### Table of volume per atom, band gap and effective hole mass for crystals that contain selenium

Calculations with WC in SIESTA give the volume per atom, band gap and effective hole mass of the 15 crystals that contain selenium shown in the table.

| crystal | volume per atom (Å³) | band gap (eV) | hole mass (mₑ) |
|---|---|---|---|
| Cd7Te5SeS (Cm) | 31.4 | 0.5 | 0.146 |
| Cd4TeSe3 (Cm) | 30.1 | 0.4 | 0.131 |
| Cd5Se4S (I-4m2) | 28.0 | 0.7 | 0.173 |
| GeSnTeSe (R3m) | 27.3 | 0.3 | 0.129 |
| GeSe2 (P3_121) | 26.7 | 0.8 | 0.631 |
| LiInSe2 (Pna2_1) | 26.3 | 1.7 | 0.502 |
| Cd3HgSeS3 (P3m1) | 26.0 | 0.5 | 0.181 |
| Cd8Se3S5 (P3m1) | 25.7 | 0.7 | 0.327 |
| Mg3HgSeS3 (P3m1) | 24.6 | 1.4 | 0.412 |
| LuBSe3 (R-3c) | 23.7 | 1.6 | 0.457 |
| Cu2Se (Pn-3m) | 23.5 | 1.6 | 0.780 |
| BaLi2Se2 (I4/mmm) | 22.7 | 1.6 | 0.532 |
| ZrSe2 (Pca2_1) | 22.6 | 0.5 | 0.280 |
| MgZn2CdSeS3 (Cm) | 22.1 | 1.8 | 0.406 |
| HfSe2 (Pca2_1) | 22.1 | 0.7 | 0.265 |

The effective hole mass and the band gap tend to rise together: where the effective hole mass is larger, the band gap is usually larger too. Compare GeSe2 and MgZn2CdSeS3: the effective hole mass is 0.631 mₑ for GeSe2 and 0.406 mₑ for MgZn2CdSeS3, so GeSe2 has the larger effective hole mass. Its band gap, however, is smaller: 0.8 eV against 1.8 eV. Reading down the band gap column, the largest value is that of MgZn2CdSeS3, 1.8 eV, and the smallest value is that of GeSnTeSe, 0.3 eV. Split the table into the 3 crystals that contain tellurium and the rest. The mean band gap is 0.4 eV for the first group and 1.1 eV for the second. As a rule, WC underestimates band gaps compared with measurement.